For 13 films that contain tungsten, work function and density of states near the Fermi level were calculated with PBE, using GPAW. The results are collected below. The calculations start from structures that had already been relaxed with PBEsol.

\begin{tabular}{lrrrr}
\hline
crystal & crystal structure & film & work function (eV) & DOS within 0.2 eV of the Fermi level (states/eV per atom) \\
\hline
W2Mo3Si10(100) & – & 8 Å, W at the surface & 4.9 & 0.6 \\
TiWSi(001) & – & 7 Å, W at the surface & 4.9 & 0.7 \\
CoW3Mo(100) & – & 13 Å, Co at the surface & 4.8 & 0.8 \\
WSiGe(100) & – & 8 Å, Ge at the surface & 4.8 & 0.5 \\
W6C5(010) & C2/m & 13.7 Å & 4.6 & 0.4 \\
WMo(001) & Pmmm & 4.4 Å & 4.5 & 1.0 \\
WMoSi4(100) & C2/m & 15.6 Å & 4.5 & 0.3 \\
NbWSi4(001) & I4\_1/amd & 4.0 Å & 4.4 & 1.0 \\
TaWMo2Si8(010) & Cmm2 & 7.9 Å & 4.4 & 0.4 \\
Ta2W5Si5Ge3(100) & – & 8 Å, Ta at the surface & 4.4 & 0.7 \\
TaWSi4(010) & Cmmm & 8.0 Å & 4.2 & 0.4 \\
TaWC(11-20) & P3m1 & 6.1 Å & 4.0 & 0.7 \\
NbW3Mo(100) & – & 13 Å, Nb at the surface & 3.6 & 0.7 \\
\hline
\end{tabular}

No consistent trend connects the work functions to the densities of states near the Fermi level in this set.